### Films with (001) faces that contain selenium: calculated band gap and electron affinity

The table below lists the band gap and electron affinity of 11 films with (001) faces that contain selenium. All values were calculated with PBE in GPAW.

| crystal | crystal structure | film | band gap (eV) | electron affinity (eV) |
|---|---|---|---|---|
| Zr3Ti3Se4O8(001) | – | 8 Å, Se at the surface | 1.0 | 5.14 |
| Ge5Se2O8(001) | – | 9 Å, Se at the surface | 1.2 | 5.12 |
| Ge3SeO5(001) | – | 11 Å, Se at the surface | 1.2 | 5.07 |
| PtSnSe(001) | P2_13 | 6.4 Å | 0.7 | 4.61 |
| BiSeCl(001) | Pnma | 11.7 Å | 1.7 | 4.38 |
| Hf5Se2O8(001) | – | 13 Å, Se at the surface | 2.2 | 4.04 |
| Ag2Se(001) | P2_12_12_1 | 3.8 Å | 0.5 | 3.97 |
| KSbSe2(001) | P2/c | 12.5 Å | 1.1 | 3.83 |
| SnSe(001) | rock salt | 12.1 Å | 0.5 | 3.65 |
| PbSe(001) | rock salt | 12.4 Å | 1.0 | 3.52 |
| BaSe(001) | rock salt | 16.7 Å | 1.9 | 2.34 |

Ordering the crystals by electron affinity did not bring their band gap into any evident pattern. The electron affinity was almost equal for Hf5Se2O8(001) (4.04 eV) and Ag2Se(001) (3.97 eV), whereas the band gap was 2.2 eV for the former and 0.5 eV for the latter.